This update covers 8 nitrogen vacancies in crystals that contain nitrogen, with the density of states near the Fermi level, maximum shift of a host atom and defect formation energy of each calculated with PBE in VASP 6.6.1.

| crystal | crystal structure | defect | DOS within 0.4 eV of the Fermi level (states/eV per atom) | max. shift of a host atom (Å) | defect formation energy (eV) |
|---|---|---|---|---|---|
| ScTiN2 | Pmmn | N vacancy (next to 4 Sc and 2 Ti), cell of 31 atoms | 0.318 | 0.110 | 3.205 |
| Ti4NbN5 | C2/m | N vacancy (next to 1 Nb and 5 Ti), cell of 29 atoms | 0.449 | 0.092 | 2.301 |
| TaMoCN | P3m1 | N vacancy, cell of 35 atoms | 0.387 | 0.089 | 2.776 |
| MgHg2N2 | P-3m1 | N vacancy, cell of 34 atoms | 0.427 | 0.235 | -3.176 |
| TiN | I4/mmm | N vacancy, +3% biaxial strain in the (001) plane, cell of 31 atoms | 0.457 | 0.134 | -0.953 |
| TiNb2CN2 | I4mm | N vacancy (next to 2 Nb and 4 Ti), cell of 29 atoms | 0.407 | 0.136 | 1.995 |
| ZrHfN2 | I4_1/amd | N vacancy, cell of 31 atoms | 0.327 | 0.044 | 3.118 |
| Zr3Ti2N5 | R-3m | N vacancy (site 1 of 3), cell of 39 atoms | 0.390 | 0.103 | 2.716 |

Where the defect formation energy is higher, the density of states near the Fermi level is usually lower. The trend does not hold for the N vacancy in Ti4NbN5 compared with the N vacancy in MgHg2N2. With 2.301 eV against -3.176 eV, the N vacancy in Ti4NbN5 has the higher defect formation energy, but its density of states near the Fermi level of 0.449 states/eV per atom is higher than that of the N vacancy in MgHg2N2, which is 0.427 states/eV per atom. The N vacancy in ScTiN2 comes out on top for defect formation energy with 3.205 eV, while the N vacancy in MgHg2N2 sits at the bottom with -3.176 eV. The defect energies are for neutral defects, with atoms exchanged with the pure elements.